In this round I calculated volume per atom and density for 20 crystals that contain hafnium using SevenNet 0.13.0 with SevenNet-l3i5, and I list the values here. Unlike the other columns, the mean atomic mass needs no calculation beyond the formula.

```
crystal       structure  mean atomic mass (u)  volume per atom (Å³)  density (g/cm³)
HfW5N6            P-31m                    98                  10.5             15.6
HfTiO4           I4_1/a                    48                  10.8              7.5
Zr2HfSiO8          P2/m                    43                  11.8              6.0
Sr2HfTiO6        P4/mbm                    50                  13.1              6.3
Sr2HfRuO6          I4/m                    55                  13.2              6.9
HfCoNiSi2          C2/m                    70                  13.5              8.7
HfSiC2           P6_3mc                    58                  13.6              7.0
BaSrZrHfO6       P4/mmm                    59                  14.8              6.6
K2HfF6             C2/c                    41                  15.0              4.6
ZrHfTi2Si8           Cm                    49                  15.4              5.3
HfNbAlC          P6_3mc                    78                  15.7              8.2
Hf4CN              Cmmm                   123                  15.9             12.8
HfTiV2O8             Pm                    38                  17.9              3.5
HfAu2            I4/mmm                   191                  18.8             16.8
HfAgS2              R3m                    88                  19.5              7.5
Hf3Ta3Sb2          Pmm2                   165                  20.2             13.6
HfNb3Se5O3         Pmm2                    75                  20.4              6.1
Hf3SnS8           P-4m2                    76                  21.0              6.0
Zr3HfSe8          P-43m                    90                  24.3              6.2
Ba2Hf2Te3Se3      P-6m2                   125                  32.4              6.4
```

- On the whole, a higher density is mostly found in the crystals whose mean atomic mass is higher.
- The trend fails for Hf3SnS8 and HfTiO4. Hf3SnS8 leads in mean atomic mass, 76 u to 48 u, and yet its density of 6.0 g/cm³ is lower than the 7.5 g/cm³ of HfTiO4.
- I find Hf3SnS8 to be the less dense crystal despite its heavier atoms. Each atom takes up more room (21.0 Å³ for Hf3SnS8, 10.8 Å³ for HfTiO4), and because density is the mean atomic mass divided by the volume per atom, the extra room outweighs the extra mass.
- Hf4CN and Ba2Hf2Te3Se3 have nearly the same mean atomic mass (123 u and 125 u), yet their density differs clearly, at 12.8 g/cm³ against 6.4 g/cm³.
- Among these results, HfTiV2O8 has the lowest density (3.5 g/cm³) and HfAu2 the highest density (16.8 g/cm³).